I ran MS2 calculations in GPAW for 12 crystals that contain sulfur, and the table collects their densities of states near the Fermi level. Before these calculations, the structures had been relaxed with PBE+D3(BJ). I took the mean atomic mass straight from the formula, not from the calculations.

| crystal | mean atomic mass (u) | DOS within 0.2 eV of the Fermi level (states/eV per atom) |
|---|---|---|
| ReTeS (P6_3mc) | 115 | 0.76 |
| ReWS4 (P-6m2) | 83 | 0.58 |
| ReWS4 (Pm) | 83 | 0.44 |
| TaWSe2S2 (P-6m2) | 98 | 0.44 |
| TiS2 (CdI2 type) | 37 | 0.09 |
| TaWS4 (Cm) | 82 | 0.39 |
| ReMoS4 (Cm) | 68 | 0.43 |
| TaWS4 (P-6m2) | 82 | 0.38 |
| TaS2 (P6_3/mmc) | 82 | 0.74 |
| Ta2WS6 (Cm) | 82 | 0.52 |
| VMoS4 (P-6m2) | 46 | 0.15 |
| Re2Se3S (P3m1) | 107 | 0.71 |

Density of states near the Fermi level ranges from 0.09 states/eV per atom for TiS2 up to 0.76 states/eV per atom for ReTeS. Where the density of states near the Fermi level is higher, the mean atomic mass is usually higher too. TaS2 does not fit the trend. Compared with TaWSe2S2, its density of states near the Fermi level is higher (0.74 states/eV per atom against 0.44 states/eV per atom), while its mean atomic mass is lower (82 u against 98 u). For the crystals that contain rhenium, 5 in all, the density of states near the Fermi level averages 0.58 states/eV per atom. For the remaining ones it averages 0.39 states/eV per atom.